## Crystals of two elements: effective hole mass and effective electron mass

The table below gives the effective hole mass and effective electron mass of 7 crystals of two elements, calculated with LDA in VASP. The crystal structures were relaxed beforehand with a different method, PBE.

```
crystal         hole mass (mₑ)  electron mass (mₑ)
ZrO2 (Pbcn)              2.378               1.372
HfC (P6_3mc)             0.940               0.373
AlN (wurtzite)           0.660               0.301
Hf3N4 (Fd-3m)            0.637               0.251
Zr3N4 (Fd-3m)            0.632               0.240
Ga2Se3 (Cc)              0.275               0.120
SnC (P6_3mc)             0.187               0.074
```

Here the order by effective hole mass and the order by effective electron mass are identical for every crystal in the table. Of all the crystals listed, ZrO2 has the largest effective electron mass (1.372 mₑ) and SnC the smallest (0.074 mₑ).